This table contains calculated values of distance to the site's neighbours and change in volume per atom for 6 gallium-doped crystals that contain antimony. The calculations used r2SCAN+rVV10 and were carried out in the unnamed plane-wave code.

```
crystal      crystal structure                      defect  mean distance to neighbours (Å)  change in volume (%)
Ge2SnSb2Te6                R3m  Ga-doped, cell of 33 atoms                             2.87                  -0.5
Al8SbAs7                    C2  Ga-doped, cell of 32 atoms                             2.49                  -0.1
GeSb2Te3S                  R3m  Ga-doped, cell of 28 atoms                             2.76                  -0.8
NaCdSb                    Pnma  Ga-doped, cell of 24 atoms                             2.82                  -0.8
GeSb2Se4                   R3m  Ga-doped, cell of 28 atoms                             2.39                   1.0
SnSb2Te4                  R-3m  Ga-doped, cell of 28 atoms                             3.04                  -2.4
```

A larger distance to the site's neighbours is mostly accompanied by a smaller change in volume per atom. The tendency does not hold for Ga-doped Ge2SnSb2Te6 compared with Ga-doped GeSb2Te3S. Although the distance to the site's neighbours of Ga-doped Ge2SnSb2Te6 is larger (2.87 Å against 2.76 Å), its change in volume per atom, -0.5 %, is larger than the -0.8 % of Ga-doped GeSb2Te3S.